# Crystals of space group P4/mmm that contain platinum and their elastic constant C44, mean nearest-neighbour distance and elastic constant C13

For 10 crystals of space group P4/mmm that contain platinum, we compute the elastic constant C44, mean nearest-neighbour distance and elastic constant C13 with PET-OMat-S, using UPET 0.3.1, and collect the results in the table below.

| crystal | C44 (GPa) | mean nearest-neighbour distance (Å) | C13 (GPa) |
|---|---|---|---|
| CuPtTe2 | 9 | 2.7629 | 47.3 |
| Fe6Ni5Pt | 121 | 2.5174 | 65.8 |
| Mn2PdPt | 82 | 2.7021 | 118.8 |
| NiAg2Au4Pt | 59 | 2.7855 | 133.2 |
| Ga2PdPt | 37 | 2.7056 | 133.3 |
| Al4Co2NiPt | 108 | 2.5080 | 158.4 |
| LiPdPt6 | 91 | 2.7361 | 161.2 |
| CoNi6Pt | 123 | 2.4861 | 166.0 |
| Al6CoPtIr4 | 108 | 2.5881 | 172.6 |
| Ni3PtRu4 | 168 | 2.5961 | 199.9 |

As a rule, the table shows a lower elastic constant C44 for crystals whose mean nearest-neighbour distance is larger. Compared with Al4Co2NiPt, Ni3PtRu4 goes against the trend. It has a larger mean nearest-neighbour distance, 2.5961 Å instead of 2.5080 Å, and still its elastic constant C44 of 168 GPa is higher than the 108 GPa of Al4Co2NiPt. Of all the crystals here, NiAg2Au4Pt shows the largest mean nearest-neighbour distance, at 2.7855 Å, while CoNi6Pt shows the smallest mean nearest-neighbour distance, at 2.4861 Å.